Distance to the site's neighbours and change in volume per atom for a set of point defects in crystals that contain magnesium

Table entries give the distance to the site's neighbours and change in volume per atom for 16 point defects in crystals that contain magnesium. These values come from PBE calculations carried out in VASP 6.6.1.

| crystal | crystal structure | defect | mean distance to neighbours (Å) | change in volume (%) |
|---|---|---|---|---|
| SrMg2 | P6_3/mmc | 8.33% Zr | 3.656 | −2.99 |
| SrCa2MgSi2 | P2_1/c | Ti-doped, cell of 24 atoms | 3.004 | −2.93 |
| Mg14ZnGa | Amm2 | Ag-doped, cell of 32 atoms | 3.074 | −1.50 |
| Mg3MnTe4 | P-4m2 | Cu-doped, cell of 32 atoms | 2.649 | −1.14 |
| BaMg2Al2 | Cm | Si-doped, cell of 30 atoms | 2.775 | −1.06 |
| CaMg4Hf | P-6m2 | 25% Y | 3.506 | −0.88 |
| MgZnSe2 | R-3m | Cu-doped, cell of 28 atoms | 2.666 | −0.66 |
| MgCdTeS | P3m1 | Cu-doped, +1% biaxial strain in the (0001) plane, cell of 36 atoms | 2.537 | −0.36 |
| MgCdHg2Se4 | Pmm2 | As-doped, cell of 32 atoms | 2.605 | −0.15 |
| MgCd2Se3 | P3m1 | As-doped, cell of 36 atoms | 2.627 | −0.09 |
| MgCdTe2 | R3m | Ga-doped, cell of 28 atoms | 2.819 | 0.07 |
| Ba2MgReO6 | Fm-3m | 4.17% N | 2.005 | 0.29 |
| MgZn4O5 | R3m | 8.33% Ga | 1.912 | 0.70 |
| MgI2O6 | P2_1 | 8.33% F | 1.986 | 2.46 |
| MgAlGaO4 | R3m | 25% N | 2.051 | 3.39 |
| KMgAs | P4/nmm | Bi-doped, cell of 24 atoms | 2.973 | 4.48 |

A larger change in volume per atom usually goes together with a smaller distance to the site's neighbours in this table. The tendency does not hold for Bi-doped KMgAs and Cu-doped MgCdTeS. Of the two, Bi-doped KMgAs has the larger change in volume per atom, at 4.48 % compared with −0.36 %. Its distance to the site's neighbours, however, is larger: 2.973 Å compared with 2.537 Å. The 4 crystals that contain oxygen have a mean distance to the site's neighbours of 1.988 Å. For the others, the mean is 2.908 Å.